Below are the mean nearest-neighbour distance and surface energy of 9 films that contain germanium. None of these values is measured: each was calculated with PET-OMAD-S, using UPET.

\begin{tabular}{lrrrr}
\hline
crystal & crystal structure & film & mean nearest-neighbour distance (Å) & surface energy (J/m²) \\
\hline
Ge3N4(0001) & P6\_3/m & 4.6 Å & 1.78 & 2.165 \\
GeSnN2(010) & Ima2 & 11.5 Å & 1.92 & 1.147 \\
Rh2SiGe(010) & Pmc2\_1 & 6.4 Å & 2.30 & 2.374 \\
CdGeAsP(11-20) & R3m & 6.2 Å & 2.36 & 0.525 \\
NiPdGe(100) & P4/nmm & 5.5 Å & 2.39 & 1.696 \\
SiGe2Pb(11-20) & R3m & 10.4 Å & 2.48 & 0.687 \\
ZrPtGe2(100) & Pmn2\_1 & 8.2 Å & 2.58 & 1.373 \\
Ca2Ge2Te3Se3(010) & Cm & 9.6 Å & 2.63 & 0.275 \\
GeSn2Te2Se(11-20) & P3m1 & 8.5 Å & 2.78 & 0.283 \\
\hline
\end{tabular}

At the top of the range for surface energy is Rh2SiGe(010), with 2.374 J/m². At the bottom is Ca2Ge2Te3Se3(010), with 0.275 J/m². On the whole, the mean nearest-neighbour distance is smaller where the surface energy is higher. ZrPtGe2(100) and CdGeAsP(11-20) go against this tendency. The surface energy is higher for ZrPtGe2(100) (1.373 J/m²) than for CdGeAsP(11-20) (0.525 J/m²), whereas the mean nearest-neighbour distance of ZrPtGe2(100), 2.58 Å, is larger than that of CdGeAsP(11-20), 2.36 Å.